# Crystals of three elements: computed elastic constant C12, volume per atom and density

This table lists the elastic constant C12, volume per atom and density of 18 crystals of three elements. All values were calculated with r2SCAN+D3(BJ) in GPAW.

<table>
<tr><th>crystal</th><th>structure</th><th>C12 (GPa)</th><th>volume per atom (Å³)</th><th>density (g/cm³)</th></tr>
<tr><td>KNaTe</td><td>P4/nmm</td><td>6.82</td><td>33.9</td><td>3.099</td></tr>
<tr><td>CsPbCl3</td><td>cubic perovskite</td><td>8.41</td><td>35.7</td><td>4.154</td></tr>
<tr><td>GeBiTe3</td><td>P-31m</td><td>19.83</td><td>33.9</td><td>6.506</td></tr>
<tr><td>In2TeSe</td><td>P3m1</td><td>20.66</td><td>32.4</td><td>5.597</td></tr>
<tr><td>LaAlTe3</td><td>P3m1</td><td>21.08</td><td>35.9</td><td>5.076</td></tr>
<tr><td>Ga2TeSe</td><td>P6_3mc</td><td>22.69</td><td>27.4</td><td>5.247</td></tr>
<tr><td>GaIn3Se4</td><td>P3m1</td><td>24.57</td><td>28.2</td><td>5.379</td></tr>
<tr><td>HfSeS</td><td>P3m1</td><td>27.09</td><td>23.6</td><td>6.785</td></tr>
<tr><td>AlGa2As3</td><td>I-4m2</td><td>28.24</td><td>22.6</td><td>4.788</td></tr>
<tr><td>HfTiS4</td><td>P3m1</td><td>30.73</td><td>21.0</td><td>4.667</td></tr>
<tr><td>GaInS2</td><td>P-6m2</td><td>30.77</td><td>23.9</td><td>4.328</td></tr>
<tr><td>GaAlP2</td><td>P-4m2</td><td>35.98</td><td>20.3</td><td>3.240</td></tr>
<tr><td>HgCdTe2</td><td>P3m1</td><td>36.04</td><td>34.7</td><td>6.800</td></tr>
<tr><td>LiZnP</td><td>half-Heusler</td><td>37.52</td><td>15.1</td><td>3.783</td></tr>
<tr><td>LiMg2Ag</td><td>Heusler</td><td>41.20</td><td>17.8</td><td>3.807</td></tr>
<tr><td>HfPtS4</td><td>P3m1</td><td>42.26</td><td>20.9</td><td>6.646</td></tr>
<tr><td>NaHgP</td><td>P6_3mc</td><td>43.84</td><td>24.8</td><td>5.679</td></tr>
<tr><td>ZnHgS2</td><td>P6_3mc</td><td>51.80</td><td>22.3</td><td>6.157</td></tr>
</table>

In most cases a higher elastic constant C12 goes with a smaller volume per atom. Take HgCdTe2 and Ga2TeSe. The elastic constant C12 of HgCdTe2 is higher, 36.04 GPa against 22.69 GPa. But its volume per atom is larger, 34.7 Å³ against 27.4 Å³. NaHgP and HfTiS4 are another exception. NaHgP has the higher elastic constant C12 (43.84 GPa against 30.73 GPa). Yet its volume per atom is larger: 24.8 Å³ against 21.0 Å³. The elastic constant C12 spans a range from 6.82 GPa for KNaTe to 51.80 GPa for ZnHgS2.